For 11 crystals of two elements, we calculated the density of states near the Fermi level, maximum atomic orbital moment and maximum atomic spin moment with LDA+SOC, using VASP 6.6.1. The results are collected in the following table. For the geometry, we used structures that had already been relaxed with r2SCAN. Unlike the other columns, the mean atomic mass is simply worked out from the formula.

\begin{tabular}{lrrrr}
\hline
crystal & mean atomic mass (u) & DOS within 0.2 eV of the Fermi level (states/eV per atom) & max. orbital moment of an atom (μB) & max. spin moment of an atom (μB) \\
\hline
MnAu3 (Cu3Au type) & 161.5 & 0.7 & 0.026 & 3.95 \\
MnPt3 (Cu3Au type) & 160.0 & 0.9 & 0.025 & 3.55 \\
VPt (CsCl type) & 123.0 & 1.9 & 0.070 & 1.30 \\
MnAg3 (Cu3Au type) & 94.6 & 0.8 & 0.007 & 3.94 \\
FeTe (NiAs type) & 91.7 & 1.2 & 0.090 & 2.08 \\
VRh (CsCl type) & 76.9 & 1.8 & 0.004 & 1.11 \\
MnCu3 (Cu3Au type) & 61.4 & 0.9 & 0.024 & 3.44 \\
Mn3Ge (P6\_3/mmc) & 59.4 & 1.5 & 0.027 & 1.90 \\
FeNi (P4/mmm) & 57.3 & 0.7 & 0.057 & 2.51 \\
Mn2N (P-31m) & 41.3 & 1.0 & 0.009 & 1.85 \\
VO2 (P4\_2/mnm) & 27.6 & 0.7 & 0.019 & 0.89 \\
\hline
\end{tabular}

If you sort the crystals by mean atomic mass, the maximum atomic orbital moment does not rise or fall in any clear pattern. The largest maximum atomic orbital moment in the table belongs to FeTe, with 0.090 μB, and the smallest to VRh, with 0.004 μB.